This table collects the net spin moment per atom and mean nearest-neighbour distance of 10 films that contain manganese. The values come from LDA calculations carried out in GPAW.

| crystal | crystal structure | film | net moment per atom (μB) | mean nearest-neighbour distance (Å) |
|---|---|---|---|---|
| V2Mn2O7(010) | C2/m | 12.8 Å | 0.91 | 1.77 |
| MnCrGa2(110) | Heusler | 8.2 Å | 1.15 | 2.51 |
| MnSe(001) | rock salt | 5.1 Å | 2.03 | 2.49 |
| MnGaSn(100) | P4/nmm | 6.1 Å | 0.83 | 2.52 |
| MnAl2Ni(110) | P4/mmm | 7.8 Å | 0.61 | 2.42 |
| MnPt3(111) | Cu3Au type | 4.4 Å | 1.09 | 2.67 |
| MnZnTe2(001) | Pnnm | 8.3 Å | 1.09 | 2.68 |
| MnPdGe(10-10) | P-62m | 10.0 Å | 1.12 | 2.50 |
| TaMnGe4(100) | C2/m | 12.2 Å | 0.20 | 2.55 |
| Li2Mn(0001) | – | 15 Å, Mn at the surface | 1.38 | 2.81 |

Within this set, the mean nearest-neighbour distance does not follow the net spin moment per atom in any recognizable way.